Table of formation energy, density of states near the Fermi level and lattice parameter a for crystals of space group I4/mcm

Calculations with rMS-RPBEl in VASP supplied the formation energy, density of states near the Fermi level and lattice parameter a of the 7 crystals of space group I4/mcm shown in the table. The column for mean atomic mass reflects only the formula of each crystal, not any calculated property.

| crystal | formation energy (eV/atom) | mean atomic mass (u) | DOS within 0.2 eV of the Fermi level (states/eV per atom) | a (Å) |
|---|---|---|---|---|
| V2Co | -0.11 | 53.61 | 1.123 | 5.6409 |
| CoMo2 | 0.04 | 83.61 | 1.021 | 5.9068 |
| Hf2Co | -0.30 | 138.64 | 0.976 | 6.2024 |
| Ta2Co | -0.24 | 140.28 | 0.846 | 6.0698 |
| In2Cu | -0.02 | 97.73 | 0.367 | 6.6272 |
| Al2Cu | -0.20 | 39.17 | 0.344 | 6.0225 |
| CuAg2 | 0.11 | 93.10 | 0.312 | 6.2438 |

As the lattice parameter a increases, the density of states near the Fermi level tends to decrease. Hf2Co has a larger lattice parameter a than Al2Cu (6.2024 Å against 6.0225 Å), yet its density of states near the Fermi level is higher, at 0.976 states/eV per atom against 0.344 states/eV per atom. Averaged over the 3 crystals that contain copper, the lattice parameter a is 6.2978 Å, compared with 5.9550 Å for the remaining entries. Of all entries, the largest lattice parameter a belongs to In2Cu (6.6272 Å) and the smallest lattice parameter a to V2Co (5.6409 Å).